Results for crystals that contain selenium: minimum direct gap and longitudinal speed of sound

The table lists the minimum direct gap and longitudinal speed of sound of 9 crystals that contain selenium, as calculated with PBEsol in Quantum ESPRESSO 7.5.

| crystal | structure | minimum direct gap (eV) | longitudinal speed of sound (km/s) |
|---|---|---|---|
| ZnBeSe2 | P3m1 | 2.20 | 4.93 |
| NaYSe2 | R-3m | 2.67 | 4.14 |
| Zn3CdSe4 | Cm | 0.93 | 4.10 |
| ZnSe | P4_2/mnm | 1.36 | 4.00 |
| Ba2SeS | P4/mmm | 1.90 | 3.99 |
| ZnCd3Se4 | P-43m | 0.59 | 3.76 |
| AlPSe4 | I-4 | 1.51 | 3.14 |
| Na3AsSe4 | I-43m | 0.37 | 2.88 |
| TlAgSe | Pnma | 0.56 | 2.81 |

Where the longitudinal speed of sound is higher, the minimum direct gap is usually larger too. An exception is seen for Zn3CdSe4 and Ba2SeS: Zn3CdSe4 has the higher longitudinal speed of sound of the two (4.10 km/s against 3.99 km/s), yet its minimum direct gap is smaller (0.93 eV against 1.90 eV). Averaged over the 4 crystals that contain zinc, the longitudinal speed of sound is 4.20 km/s. The remaining crystals average 3.39 km/s.